For 9 crystals that contain nickel, volume per atom and elastic constant C44 were calculated with SevenNet-l3i5 in SevenNet 0.13.0 and are tabulated below.

\begin{tabular}{lrrr}
\hline
crystal & structure & volume per atom (Å³) & C44 (GPa) \\
\hline
NiB & CsCl type & 7.6 & 53 \\
FeCo2Ni & P-6m2 & 10.7 & 91 \\
CrNi4 & I4/m & 10.9 & 117 \\
FeNi3Si4 & R3 & 11.3 & 52 \\
Al2Ni9Ge & P-3m1 & 11.3 & 66 \\
GaNi & CsCl type & 12.4 & 44 \\
MnNiP2 & P-3m1 & 12.5 & 99 \\
CoNiPt2 & I-4m2 & 13.5 & 110 \\
Al8NiCuW2 & P4/mmm & 17.7 & 59 \\
\hline
\end{tabular}

Values of elastic constant C44 run from 44 GPa (GaNi) up to 117 GPa (CrNi4). No clear link between the elastic constant C44 and the volume per atom appears here.